**Crystals of space group Pmc2_1: density, formation energy and mean nearest-neighbour distance from calculations**

For 9 crystals of space group Pmc2_1 we calculated the density, formation energy and mean nearest-neighbour distance with PET-MAD-S 1.6 in UPET, and the table collects the results. The mean atomic mass is not a calculated result. It follows directly from the formula.

<table>
<tr><th>crystal</th><th>density (g/cm³)</th><th>formation energy (eV/atom)</th><th>mean nearest-neighbour distance (Å)</th><th>mean atomic mass (u)</th></tr>
<tr><td>ZrPtSi2</td><td>8.59</td><td>−0.618</td><td>2.548</td><td>86</td></tr>
<tr><td>GaInAsN</td><td>6.07</td><td>−0.266</td><td>2.148</td><td>68</td></tr>
<tr><td>TiPdSi2</td><td>5.94</td><td>−0.485</td><td>2.454</td><td>53</td></tr>
<tr><td>Hg2SeS</td><td>7.61</td><td>−0.238</td><td>2.601</td><td>128</td></tr>
<tr><td>HfVB2</td><td>9.46</td><td>−0.822</td><td>2.077</td><td>63</td></tr>
<tr><td>TaWN2</td><td>15.62</td><td>−0.752</td><td>2.195</td><td>98</td></tr>
<tr><td>Ga2PN</td><td>4.98</td><td>−0.413</td><td>2.074</td><td>46</td></tr>
<tr><td>HfTiBC</td><td>9.40</td><td>−0.721</td><td>2.054</td><td>62</td></tr>
<tr><td>Hg2TeSe</td><td>7.74</td><td>−0.227</td><td>2.727</td><td>152</td></tr>
</table>

Of all the crystals here, Hg2TeSe has the largest mean nearest-neighbour distance, at 2.727 Å, and HfTiBC has the smallest, at 2.054 Å. As a rough pattern, crystals with a larger mean nearest-neighbour distance also tend to have a higher mean atomic mass, though not every pair follows it. Not every pair fits. For TiPdSi2 the mean nearest-neighbour distance is 2.454 Å and for GaInAsN it is 2.148 Å, so TiPdSi2 is ahead there. Its mean atomic mass, however, is lower: 53 u for TiPdSi2, 68 u for GaInAsN.